## Crystals of space group Imm2 that contain phosphorus: maximum zone-centre phonon frequency without LO shift and lattice parameter a

Calculations with PBE in VASP gave the maximum zone-centre phonon frequency without LO shift and lattice parameter a of the 8 crystals of space group Imm2 that contain phosphorus listed here.

```
crystal     max. phonon at Γ, no LO shift (cm⁻¹)  a (Å)
Ga2In3As4P                                 307.8   4.21
Al3SbAsP                                   393.1   4.12
In3SbAsP                                   271.6   4.43
TaNbP2                                     389.8   3.32
NbVP2                                      389.5   3.24
Ga3SbAsP                                   319.0   4.12
Al2BAs2P                                   600.0   3.71
TaVP2                                      397.1   3.23
```

Of all entries, the maximum zone-centre phonon frequency without LO shift of Al2BAs2P was highest (600.0 cm⁻¹), and that of In3SbAsP was lowest (271.6 cm⁻¹). As a tendency, the maximum zone-centre phonon frequency without LO shift was lower for crystals with a larger lattice parameter a. Against this tendency, the maximum zone-centre phonon frequency without LO shift of Al3SbAsP (393.1 cm⁻¹) was higher than that of NbVP2 (389.5 cm⁻¹), even though its lattice parameter a was larger (4.12 Å against 3.24 Å). Of the entries, 3 contain antimony. Their mean maximum zone-centre phonon frequency without LO shift was 327.9 cm⁻¹, compared with 416.8 cm⁻¹ for the others.